Calculated net spin moments per atom of crystals of space group P4/mmm that contain oxygen

This table gives calculated net spin moments per atom for 15 crystals of space group P4/mmm that contain oxygen. The method is HSE06, and the calculations were done in the unnamed code. Relaxation of the structures was done earlier, using PBE. The mean atomic mass comes from the formula alone, not from the calculations.

\begin{tabular}{lrr}
\hline
crystal & net moment per atom (μB) & mean atomic mass (u) \\
\hline
Ba2TaRuO6 & 0.10 & 65.3 \\
RbYV2O6 & 0.20 & 37.2 \\
HfRuPb2O6 & 0.20 & 79.0 \\
ZrRuPb2O6 & 0.21 & 70.3 \\
Sr2ZrMnO6 & 0.30 & 41.7 \\
Ba2TiMnO6 & 0.30 & 47.3 \\
Ba2ZrMnO6 & 0.30 & 51.7 \\
Ba2HfMnO6 & 0.30 & 60.4 \\
KLaCr2O6 & 0.40 & 37.8 \\
Ru2SnPbO6 & 0.40 & 62.4 \\
KTi2FeO6 & 0.50 & 28.7 \\
SrFe2SnO6 & 0.82 & 41.4 \\
SrHfFe2O6 & 1.00 & 47.4 \\
SrEuO2 & 1.75 & 67.9 \\
BaEuO2 & 1.75 & 80.3 \\
\hline
\end{tabular}

Compare HfRuPb2O6 and BaEuO2. Their mean atomic masses nearly match at 79.0 u and 80.3 u, while their net spin moments per atom are 0.20 μB and 1.75 μB. Sorted by mean atomic mass, the crystals show no orderly pattern in their net spin moments per atom. Crystals that contain strontium, 4 in all, average 0.97 μB in net spin moment per atom, against 0.42 μB for the rest. These are calculated crystals, and the calculations do not show that all of them can be made. Some have never existed outside of paper.